## Crystals that contain nitrogen, calculated minimum optical phonon frequency and elastic constant C33

Values of minimum optical phonon frequency and elastic constant C33 for 10 crystals that contain nitrogen are given below. They were calculated with UPET at the PET-MAD-S 1.6 level. Unlike the other columns, the mean atomic mass follows directly from the formula.

```
crystal            min. optical phonon at Γ (cm⁻¹)  mean atomic mass (u)  C33 (GPa)
Sc2AlGaN4 (R3m)                                116                  30.3        506
ScAlGaN3 (P3m1)                                140                  30.6        534
Al2GaAsN4 (I-42m)                               92                  31.8        221
AgPN2 (I-42d)                                   85                  41.7        248
HfTi2Nb2N5 (R-3m)                               91                  53.0        376
LaCuNCl (R3m)                                   92                  63.0        135
TaMo2CN2 (P-6m2)                               125                  68.8        624
Ga3In2As4N (R3m)                                38                  75.3        146
Zr2Hf3N5 (R-3m)                                 81                  78.8        343
Au4BrN (I-4m2)                                  39                 147.0        129
```

TaMo2CN2 and Au4BrN mark the two ends of the elastic constant C33 range. The value is 624 GPa for TaMo2CN2 and 129 GPa for Au4BrN. In most cases, the crystal with the higher minimum optical phonon frequency also has the higher elastic constant C33. An exception: LaCuNCl has a higher minimum optical phonon frequency than Zr2Hf3N5 (92 cm⁻¹ against 81 cm⁻¹), yet its elastic constant C33 of 135 GPa is lower than the 343 GPa of Zr2Hf3N5. HfTi2Nb2N5 and LaCuNCl are close in minimum optical phonon frequency (91 cm⁻¹, 92 cm⁻¹) but not in elastic constant C33 (376 GPa, 135 GPa).